For this exercise, 9 crystals that contain nickel were calculated with WC in SIESTA, and the table gives their Poisson's ratio and mean nearest-neighbour distance. The mean atomic mass is not a result of the calculations. It follows directly from the chemical formula.

```json
[
  {"crystal": "NiO", "structure": "P4_2/mmc", "Poisson's ratio": 0.40, "mean nearest-neighbour distance (Å)": 1.863, "mean atomic mass (u)": 37},
  {"crystal": "NiO", "structure": "R-3m", "Poisson's ratio": 0.35, "mean nearest-neighbour distance (Å)": 2.067, "mean atomic mass (u)": 37},
  {"crystal": "NiO", "structure": "rock salt", "Poisson's ratio": 0.36, "mean nearest-neighbour distance (Å)": 2.070, "mean atomic mass (u)": 37},
  {"crystal": "Ni3Ru", "structure": "Cu3Au type", "Poisson's ratio": 0.32, "mean nearest-neighbour distance (Å)": 2.511, "mean atomic mass (u)": 69},
  {"crystal": "Ni3Pd", "structure": "Cu3Au type", "Poisson's ratio": 0.32, "mean nearest-neighbour distance (Å)": 2.539, "mean atomic mass (u)": 71},
  {"crystal": "Al2NiAg", "structure": "R-3m", "Poisson's ratio": 0.33, "mean nearest-neighbour distance (Å)": 2.557, "mean atomic mass (u)": 55},
  {"crystal": "CoNiAu2Sn4", "structure": "C2/m", "Poisson's ratio": 0.34, "mean nearest-neighbour distance (Å)": 2.604, "mean atomic mass (u)": 123},
  {"crystal": "MgNi2Te3", "structure": "P6_322", "Poisson's ratio": 0.35, "mean nearest-neighbour distance (Å)": 2.715, "mean atomic mass (u)": 87},
  {"crystal": "NiAu3", "structure": "Cu3Au type", "Poisson's ratio": 0.42, "mean nearest-neighbour distance (Å)": 2.801, "mean atomic mass (u)": 162}
]
```

The Poisson's ratio does not follow the mean atomic mass in any clear way for these crystals.